In this example, VASP 6.6.1 and PBEsol were used to calculate the formation energy, volume per atom and degree of spin polarisation near the Fermi level for 11 crystals that contain nickel, and the results are collected in the table below.

```
crystal           formation energy (eV/atom)  volume per atom (Å³)  degree of spin polarisation (%)
TiNi2Cu (R3m)                          0.028                 11.88                             25.9
Ni3Ag4 (I4/mmm)                        0.163                 13.92                             38.6
FeCoNiCu (Pmm2)                        0.070                 10.80                             55.5
Co2NiCu (P4/mmm)                       0.121                 10.64                             75.2
NdNi3C (Pm-3m)                        -0.085                 12.47                             65.2
Co2Ni (Cm)                            -0.003                 10.35                             68.3
Fe3Ni2 (R-3m)                          0.070                 11.00                             64.6
MnNiP (P-62m)                         -0.629                 10.95                             64.5
CoNiPd (P-3m1)                         0.099                 12.00                             71.5
Fe4Co3Ni (Pmm2)                        0.068                 10.81                             44.0
FeCo2Ni (Pmm2)                         0.019                 10.54                             58.0
```

Among these crystals, Ni3Ag4 has the highest formation energy (0.163 eV/atom). The lowest value, -0.629 eV/atom, is found for MnNiP. In this set of crystals, the volume per atom does not tell us much about the formation energy. The two show no clear connection. Even with almost the same volume per atom, 11.00 Å³ for Fe3Ni2 and 10.95 Å³ for MnNiP, these two crystals differ clearly in formation energy, at 0.070 eV/atom and -0.629 eV/atom.